Table of maximum atomic spin moment and density of states near the Fermi level for crystals of space group P-4m2

This table covers 11 crystals of space group P-4m2. Its columns give the maximum atomic spin moment and density of states near the Fermi level. The numbers come from r2SCAN calculations run in the unnamed plane-wave code. Before these calculations, the structures were relaxed. The method used for that step was PBEsol. Note the mean atomic mass in the table. It depends only on the formula and is not a calculation result.

```
crystal      max. spin moment of an atom (μB)  DOS within 0.2 eV of the Fermi level (states/eV per atom)  mean atomic mass (u)
Mn3FeNi3Pt                                3.6                                                      0.542                 73.98
Fe3Co2Pt3                                 3.1                                                      0.652                108.83
FeNi3PtIr3                                3.0                                                      0.991                125.46
FeCo3Ni3Pt                                3.0                                                      0.770                 75.48
FeNi3PtRu3                                2.9                                                      1.022                 91.28
Fe3C2F                                    2.0                                                      0.638                 35.09
Cr3C2F                                    1.5                                                      0.420                 33.17
In2Co3Ni3C2                               1.2                                                      0.650                 60.65
V3C2F                                     0.9                                                      0.550                 32.64
TiTaO4                                    0.6                                                      0.391                 48.80
RbAlCuN2                                  0.5                                                      0.132                 40.80
```

There is a tendency in the table. Crystals with a larger maximum atomic spin moment generally show a higher mean atomic mass. It holds for most crystals, but not necessarily for all. Take Cr3C2F and TiTaO4 as a counterexample. Their maximum atomic spin moment values are 1.5 μB and 0.6 μB. Their mean atomic mass values are 33.17 u and 48.80 u. So Cr3C2F has the larger maximum atomic spin moment, but its mean atomic mass is lower. The maximum atomic spin moment is largest for Mn3FeNi3Pt. Its value is 3.6 μB. The maximum atomic spin moment is smallest for RbAlCuN2. Its value is 0.5 μB.